Formation energy, density of states near the Fermi level and density of crystals of space group Imm2

This table collects calculated values for 12 crystals of space group Imm2. The properties shown are formation energy, density of states near the Fermi level and density, and every value comes from r2SCAN calculations in VASP 6.6.1.

```
crystal    formation energy (eV/atom)  DOS within 0.2 eV of the Fermi level (states/eV per atom)  density (g/cm³)
TaWN2                         -0.7785                                                       0.34            15.50
Hf2GeC                        -0.2001                                                       0.66            12.00
Hf2SiC                        -0.3376                                                       0.68            11.35
NbWMoSi6                      -0.3960                                                       0.24             7.24
NiPdPtSi6                     -0.2925                                                       0.27             6.50
InB2Sb3                        0.3100                                                       0.05             6.07
Ti3MoN2                       -1.1941                                                       0.67             5.94
TaSi4C5                       -0.1376                                                       0.18             5.31
CsLaAs                        -0.5393                                                       0.78             5.25
RbLaAs                        -0.6438                                                       0.58             4.90
Si5GeC4                       -0.0362                                                       0.07             3.64
Si4SnC                         0.3563                                                       0.11             3.63
```

The formation energy spans a range from -1.1941 eV/atom for Ti3MoN2 up to 0.3563 eV/atom for Si4SnC. These are the lowest and highest values in the table. As a rule, crystals with a higher density of states near the Fermi level have a lower formation energy, though the rule does not hold in every case. Hf2SiC does not follow this pattern. Its density of states near the Fermi level of 0.68 states/eV per atom is higher than the 0.34 states/eV per atom of TaWN2, yet its formation energy, -0.3376 eV/atom, is higher than that of TaWN2 (-0.7785 eV/atom). A second exception appears when we compare Hf2GeC with NbWMoSi6. The density of states near the Fermi level of Hf2GeC is 0.66 states/eV per atom, against 0.24 states/eV per atom for NbWMoSi6, yet its formation energy of -0.2001 eV/atom is higher than the -0.3960 eV/atom of NbWMoSi6. We can split the table into two groups. The 5 crystals that contain carbon have an average formation energy of -0.0710 eV/atom, and the other crystals average -0.5049 eV/atom.